Below are 12 crystals that contain silicon with their volume per atom and shear modulus, as calculated using UPET with PET-OMAD-S. No calculation is behind the mean atomic mass. It is fixed by the formula.

```
crystal                volume per atom (Å³)  mean atomic mass (u)  shear modulus (GPa)
SiPb2C (Cm)                           21.35                 113.6                 14.9
HfWSiC (R3m)                          13.98                 100.6                 24.2
CaSi2 (I4_1/amd)                      19.95                  32.1                 39.8
Hf2SiGe (Pmmm)                        17.74                 114.4                 40.3
SrPt2Si (P6_222)                      19.82                 126.5                 43.9
LaNi2Si2 (I4/mmm)                     15.84                  62.5                 58.0
ZrPtSi (half-Heusler)                 18.68                 104.8                 58.7
TaNb3Si2C6 (P3m1)                     12.78                  49.0                 69.1
Si3Sn3N8 (R3)                         12.16                  39.5                 70.2
Zr5HfTi4Si6 (Amm2)                    17.02                  62.2                 72.7
Mg14SiGeN12 (I222)                    11.57                  21.8                 78.6
VW3Si7Ge (I4mm)                       13.37                  72.6                158.3
```

- Where shear modulus is higher, volume per atom is usually smaller.
- Compare ZrPtSi with HfWSiC. The shear modulus of ZrPtSi is higher (58.7 GPa against 24.2 GPa), yet its volume per atom (18.68 Å³) is larger than that of HfWSiC (13.98 Å³).
- Another departure from the trend involves Zr5HfTi4Si6 and TaNb3Si2C6. Although the shear modulus of Zr5HfTi4Si6 is higher (72.7 GPa versus 69.1 GPa), its volume per atom of 17.02 Å³ is larger than the value of 12.78 Å³ for TaNb3Si2C6.
- For the 3 entries that contain germanium, the mean shear modulus comes to 92.4 GPa. For the rest it is 50.2 GPa.
- At the top of the shear modulus range sits VW3Si7Ge with 158.3 GPa. At the bottom is SiPb2C with 14.9 GPa.